The table listed the elastic constant C11 and volume per atom of 13 crystals that contain silver, calculated with SevenNet-l3i5 in SevenNet.

```
crystal	structure	C11 (GPa)	volume per atom (Å³)
Fe2Ag3Pd3	P4mm	150	15.5
AlGa3Ag4O8	R-3m	221	12.2
InAgSe	P4/mmm	44	30.2
MnAg2Sn	Heusler	86	18.8
Sc3AgAs2Se2	P-4m2	59	28.7
CdAgN	P-6m2	94	18.7
Ag2O	Pn-3m	71	18.9
AlAgPtRu2	I4mm	216	15.1
TaCuAg2Te4	P-42m	24	32.5
AlCoAg	half-Heusler	112	17.4
Al3GaAg4O8	R-3m	257	11.7
AgBiO2	R-3m	118	19.0
CsAg3O2	P-3m1	32	26.2
```

The table showed a tendency for crystals of larger volume per atom to have a lower elastic constant C11. An exception was AgBiO2: its volume per atom of 19.0 Å³ was larger than the 18.8 Å³ of MnAg2Sn, yet its elastic constant C11, 118 GPa, was higher than that of MnAg2Sn, 86 GPa. Averaged over the 4 crystals that contain aluminium, the elastic constant C11 was 202 GPa, and over the rest 75 GPa. No crystal in the table exceeded Al3GaAg4O8 in elastic constant C11, which came to 257 GPa, and none fell below TaCuAg2Te4, at 24 GPa.